This table lists the density, volume per atom and transverse speed of sound of 8 crystals with the zinc-blende structure, calculated with AM05 in Quantum ESPRESSO 7.5. The mean atomic mass is determined by the formula and is therefore independent of the method used.

| crystal | density (g/cm³) | volume per atom (Å³) | mean atomic mass (u) | transverse speed of sound (km/s) |
|---|---|---|---|---|
| InAs | 5.54 | 28.43 | 94.9 | 2.2 |
| InP | 4.72 | 25.62 | 72.9 | 2.6 |
| GaAs | 5.27 | 22.77 | 72.3 | 2.9 |
| SrO | 4.00 | 21.53 | 51.8 | 2.0 |
| AlP | 2.34 | 20.61 | 29.0 | 4.4 |
| GaP | 4.13 | 20.26 | 50.3 | 3.6 |
| CdO | 6.48 | 16.44 | 64.2 | 1.6 |
| BP | 3.00 | 11.57 | 20.9 | 7.4 |

Crystals with a higher density tend to have a lower transverse speed of sound, although the relation is not strict. The tendency does not hold for GaAs and SrO. Although the density of GaAs is higher (5.27 g/cm³ compared with 4.00 g/cm³), its transverse speed of sound, 2.9 km/s, is higher than that of SrO, 2.0 km/s. The transverse speed of sound ranges from 1.6 km/s for CdO to 7.4 km/s for BP. Along the series BP 7.4 km/s, AlP 4.4 km/s, GaP 3.6 km/s, InP 2.6 km/s, in which one element is replaced by the next one down its group, the transverse speed of sound decreases at each step.